This table collects PBE results for the volume per atom, formation energy and net spin moment per atom of 9 crystals that contain chromium. I performed the calculations with VASP. I list the mean atomic mass for reference. It follows from the chemical formula rather than from the calculations. With PBE, calculated volumes generally come out slightly above measurement, which makes the densities slightly too low.

| crystal | volume per atom (Å³) | formation energy (eV/atom) | net moment per atom (μB) | mean atomic mass (u) |
|---|---|---|---|---|
| TiCrIr2B2 (P-62m) | 11.30 | -0.622 | 0.2 | 84.32 |
| Zr2Cr6Fe11 (R-3m) | 12.57 | 0.044 | 0.9 | 58.35 |
| Cr3W3B (Fd-3m) | 12.95 | 0.000 | 0.0 | 102.62 |
| Cr2F5 (C2/c) | 13.35 | -2.471 | 1.0 | 28.43 |
| TaCrCo (P3m1) | 13.95 | 0.183 | 1.0 | 97.29 |
| Y2CrB2 (P4_2/mnm) | 16.99 | -0.039 | 0.0 | 50.29 |
| K6CrRhF12 (R-3m) | 17.74 | -2.581 | 0.1 | 30.87 |
| CrNi2Pb3 (I4_1/amd) | 20.55 | 0.251 | 0.0 | 131.83 |
| CrFe4Sb10 (P2/m) | 20.99 | -0.002 | 0.4 | 99.53 |

Of all entries, CrFe4Sb10 has the largest volume per atom (20.99 Å³) and TiCrIr2B2 the smallest (11.30 Å³). I find no clear relation between the net spin moment per atom and the volume per atom in this set.